Results for point defects in crystals that contain sulfur: maximum atomic spin moment and maximum gap near the Fermi level

This memo covers 6 point defects in crystals that contain sulfur. For each one the table gives maximum atomic spin moment and maximum gap near the Fermi level, as calculated with rVV10 in the unnamed plane-wave code.

```
crystal  crystal structure                                                            defect  max. spin moment of an atom (μB)  max. gap near the Fermi level (eV)
SiS2                  Ibam                                        Sb-doped, cell of 36 atoms                              0.20                               1.831
SnPS3                   Pc                                                            25% Al                              0.25                               0.974
ZrS3                P2_1/m  N-doped, +2% biaxial strain in the (001) plane, cell of 32 atoms                              0.26                               0.580
NiPS3                 C2/m                         S vacancy (site 1 of 2), cell of 29 atoms                              1.17                               0.257
S                     P3_2                        close pair of Co dopants, cell of 27 atoms                              1.55                               0.395
CrPS4                 C2/m                                P-on-Cr antisite, cell of 36 atoms                              2.60                               0.502
```

Of all the crystals listed, the P-on-Cr antisite in CrPS4 has the largest maximum atomic spin moment (2.60 μB) and Sb-doped SiS2 the smallest (0.20 μB). Sorting by maximum gap near the Fermi level mostly sorts by maximum atomic spin moment in reverse: crystals with a larger maximum gap near the Fermi level generally show a smaller maximum atomic spin moment. The trend breaks for the P-on-Cr antisite in CrPS4 and the S vacancy in NiPS3. With 0.502 eV against 0.257 eV, the maximum gap near the Fermi level of the P-on-Cr antisite in CrPS4 is larger, while its maximum atomic spin moment of 2.60 μB is larger than the 1.17 μB of the S vacancy in NiPS3.